For 6 point defects in crystals that contain magnesium, the change in volume per atom, distance to the site's neighbours and gap between filled and empty levels were obtained from HSE06 calculations in the unnamed code and are collected in the following table.

| crystal | crystal structure | defect | change in volume (%) | mean distance to neighbours (Å) | gap between filled and empty levels (eV) |
|---|---|---|---|---|---|
| MgAl2O4 | Cmcm | 4.17% S | 4.532 | 2.1866 | 6.1 |
| MgMoO4 | C2/m | Se-doped, cell of 48 atoms | 5.517 | 2.2882 | 4.2 |
| Mg2AlAgS4 | I-42m | Zn-doped, cell of 40 atoms | -0.665 | 2.3707 | 3.5 |
| Mg2PN3 | Cmc2_1 | 25% Sb | 11.464 | 2.5127 | 0.6 |
| Mg2ZnSe2S | Cmc2_1 | Te-doped, cell of 48 atoms | 1.004 | 2.7156 | 3.4 |
| MgCd2Hg2Te5 | I-4m2 | Sb-doped, cell of 30 atoms | -0.246 | 2.7449 | 0.0 |

Crystals with a larger distance to the site's neighbours tend to have a smaller gap between filled and empty levels. An exception is found for Te-doped Mg2ZnSe2S and Mg2PN3 with 25% Sb. The distance to the site's neighbours of Te-doped Mg2ZnSe2S is larger (2.7156 Å against 2.5127 Å), yet its gap between filled and empty levels is larger (3.4 eV against 0.6 eV). The largest gap between filled and empty levels in the table is found for MgAl2O4 with 4.17% S (6.1 eV), and the smallest for Sb-doped MgCd2Hg2Te5 (0.0 eV).